# Fermi velocity and net spin moment per atom for a set of crystals of space group R-3m

The table lists Fermi velocity and net spin moment per atom for 7 crystals of space group R-3m. All values were calculated with revPBE in SIESTA 5.4.2. The crystal structures had been relaxed with a different method, PBE, before these calculations.

```
crystal  mean Fermi velocity (×10⁵ m/s)  net moment per atom (μB)
FeCo2Ni                           2.638                     1.635
FePd                              3.666                     1.621
Co2NiIr                           2.751                     1.179
LiMnO2                            1.453                     0.999
Co2NiCu                           3.178                     0.995
VMnN2                             3.647                     0.913
VAuO2                             3.075                     0.265
```

The highest Fermi velocity is found for FePd (3.666 ×10⁵ m/s), the lowest for LiMnO2 (1.453 ×10⁵ m/s). No clear relation between the net spin moment per atom and the Fermi velocity is seen in this table. Similar net spin moment per atom does not imply similar Fermi velocity, as shown by FeCo2Ni (1.635 μB, 2.638 ×10⁵ m/s) and FePd (1.621 μB, 3.666 ×10⁵ m/s).